# Table of elastic constant C13 and band gap: crystals that contain arsenic

This page collects calculated values of elastic constant C13 and band gap for 7 crystals that contain arsenic. All calculations were carried out in the unnamed plane-wave code with r2SCAN.

```
crystal     structure  C13 (GPa)  band gap (eV)
RbSr2AsBr2      P-6m2         11            0.9
Ga2InSbAs2       P3m1         29            0.0
CdAs2          I4_122         34            0.6
In2SbAs         P-4m2         38            0.0
Ga2InAs2N        P3m1         48            0.0
SrTaNiAs2       I-4m2         54            0.0
Nb2AsP          P-6m2        138            0.0
```

The band gaps and elastic constants C13 broadly run against each other: where the band gap is larger, the elastic constant C13 is mostly lower. The trend does not hold for CdAs2 and Ga2InSbAs2. Although the band gap of CdAs2 is larger (0.6 eV compared with 0.0 eV), its elastic constant C13 of 34 GPa is higher than the 29 GPa of Ga2InSbAs2. The elastic constants C13 range from 11 GPa for RbSr2AsBr2 to 138 GPa for Nb2AsP. It should be kept in mind that these calculations do not establish whether each crystal can be made. Some of the crystals exist only on paper.